**Calculated volume per atom and density across crystals of space group R3m that contain arsenic**

For 12 crystals of space group R3m that contain arsenic, we calculate the volume per atom and density with PBEsol, running the calculations in VASP 6.6.1, and collect the results in the table below. The mean atomic mass is simple arithmetic on the formula, not an output of the calculations.

\begin{tabular}{lrrr}
\hline
crystal & volume per atom (Å³) & density (g/cm³) & mean atomic mass (u) \\
\hline
GaInBiAs & 29.9 & 6.50 & 117.11 \\
GaIn6Sb2As5 & 29.2 & 5.59 & 98.34 \\
AsTe3 & 27.5 & 6.92 & 114.43 \\
Ga4InSb3As2 & 27.4 & 5.51 & 90.88 \\
InBiSbAs & 26.9 & 8.03 & 130.12 \\
Al2Ga3Bi2As3 & 26.3 & 5.72 & 90.59 \\
GaIn3AsP3 & 24.7 & 4.88 & 72.75 \\
Lu3AsSe3 & 22.8 & 8.72 & 119.53 \\
Tl3AsO3 & 20.0 & 8.74 & 105.15 \\
Al4AsP2N & 18.3 & 2.93 & 32.35 \\
InB3As2N2 & 12.3 & 5.51 & 40.64 \\
AlB3As2N2 & 11.0 & 4.50 & 29.66 \\
\hline
\end{tabular}

Crystals with a higher density mostly have a higher mean atomic mass as well. Compare Tl3AsO3 with GaInBiAs. The density is higher for Tl3AsO3, 8.74 g/cm³ against 6.50 g/cm³, and still the mean atomic mass of Tl3AsO3 is lower: 105.15 u against 117.11 u. Why is GaInBiAs less dense than Tl3AsO3 when its atoms are heavier? Its volume per atom of 29.9 Å³ exceeds the 20.0 Å³ of Tl3AsO3, and since density is mean atomic mass divided by volume per atom, this accounts for it. On average, the density comes to 4.31 g/cm³ for the 3 crystals that contain nitrogen and to 6.73 g/cm³ for the rest.

Calculations like these say nothing about whether each crystal can be made, and some of the crystals are purely theoretical.